### Crystals of two elements and their calculated band gap, effective hole mass and effective electron mass

Using Elk at the PBEsol level, the band gap, effective hole mass and effective electron mass were computed for 11 crystals of two elements, and the table below reports them. The geometries entering the workflow had already been relaxed using r2SCAN, not the method of the property calculations. The mean atomic mass is taken from the chemical formula and does not depend on the calculations.

```
crystal    structure  band gap (eV)  hole mass (mₑ)  mean atomic mass (u)  electron mass (mₑ)
SnC      zinc blende           0.72           0.165                 65.36                 0.1
PbS        rock salt           0.33           0.124                119.63                 0.1
GaN      zinc blende           1.72           0.351                 41.87                 0.2
CsI        CsCl type           3.63           0.971                129.91                 0.3
SiC      zinc blende           1.24           0.492                 20.05                 0.3
GeC           P6_3mc           2.04           0.448                 42.32                 0.4
AlN      zinc blende           3.19           0.652                 20.49                 0.4
CsF        rock salt           5.29           1.903                 75.95                 0.4
SrS        rock salt           2.37           0.512                 59.84                 0.4
CaS        rock salt           2.25           0.486                 36.07                 0.4
BaS        rock salt           2.11           0.575                 84.70                 0.4
```

The largest effective hole mass in this set belongs to CsF (1.903 mₑ), and the smallest effective hole mass belongs to PbS (0.124 mₑ). Comparing the columns shows that a larger band gap mostly accompanies a larger effective hole mass, even if the pattern has exceptions. The tendency does not hold for SiC and GeC. Here the crystal with the larger effective hole mass is SiC (0.492 mₑ against 0.448 mₑ), but the band gap of SiC (1.24 eV) is smaller than that of GeC (2.04 eV). The series CaS 0.486 mₑ, SrS 0.512 mₑ, BaS 0.575 mₑ differs in a single element that descends one group, and along it the effective hole mass goes up each time.